## A comparison of Drude plasma energy and volume per atom across crystals of two elements

Using r2SCAN in the unnamed code, I worked out the Drude plasma energy and volume per atom for 8 crystals of two elements, and these calculated values make up the table below.

```
crystal              Drude plasma energy (eV)  volume per atom (Å³)
AgAu3 (Cmmm)                              8.7                 17.45
ZrC2 (P6/mmm)                             8.2                  9.83
AlAg (R-3m)                               8.0                 16.42
AlCu (P4/mmm)                             7.7                 12.98
Al2Ir (P4/mmm)                            6.9                 16.93
Ag2B (Pnnm)                               6.5                 15.24
CuPd3 (I4/mmm)                            5.1                 14.15
CaIr2 (cubic Laves)                       3.7                 17.77
```

For these crystals, the volume per atom and the Drude plasma energy seem to vary independently of each other. Of the crystals in the table, CaIr2 has the largest volume per atom (17.77 Å³) and ZrC2 has the smallest volume per atom (9.83 Å³).